### Computed outward shift of the neighbours and maximum shift of a host atom for a set of point defects in crystals that contain zirconium

This entry collects the outward shift of the neighbours and maximum shift of a host atom of 7 point defects in crystals that contain zirconium. The values are results of MACE-MPA-0 calculations performed with MACE.

```
crystal,crystal structure,defect,mean outward shift of neighbours (Å),max. shift of a host atom (Å)
Zr2SnC,P6_3/mmc,"Sn vacancy, cell of 31 atoms",0.001,0.025
Zr3HfCN3,R3m,"Hf-on-Zr antisite (site 3 of 3), cell of 32 atoms",-0.026,0.028
ZrNi3,P6_3/mmc,"Ni vacancy, cell of 23 atoms",-0.008,0.081
ZrTiN2,C2/m,"Ti vacancy (site 1 of 2), cell of 23 atoms",0.124,0.125
SrZrNb2O8,C2,"Zr-on-Nb antisite (site 1 of 2), cell of 24 atoms",0.127,0.158
ZrTiO4,I-4m2,"Zr vacancy, cell of 29 atoms",0.148,0.370
Li2ZrTeO6,R3,"Te vacancy, cell of 39 atoms",0.292,0.563
```

The largest maximum shift of a host atom in the table belongs to the Te vacancy in Li2ZrTeO6 (0.563 Å). The smallest is that of the Sn vacancy in Zr2SnC (0.025 Å). Taken as a whole, the table shows a larger outward shift of the neighbours for crystals whose maximum shift of a host atom is larger. Compare the Hf-on-Zr antisite in Zr3HfCN3 and the Sn vacancy in Zr2SnC: the maximum shift of a host atom is larger for the Hf-on-Zr antisite in Zr3HfCN3 (0.028 Å against 0.025 Å), whereas the outward shift of the neighbours of the Hf-on-Zr antisite in Zr3HfCN3 is smaller (−0.026 Å against 0.001 Å). This does not follow the tendency. The mean maximum shift of a host atom is 0.364 Å for the 3 crystals that contain oxygen, as against 0.065 Å for the rest of the table.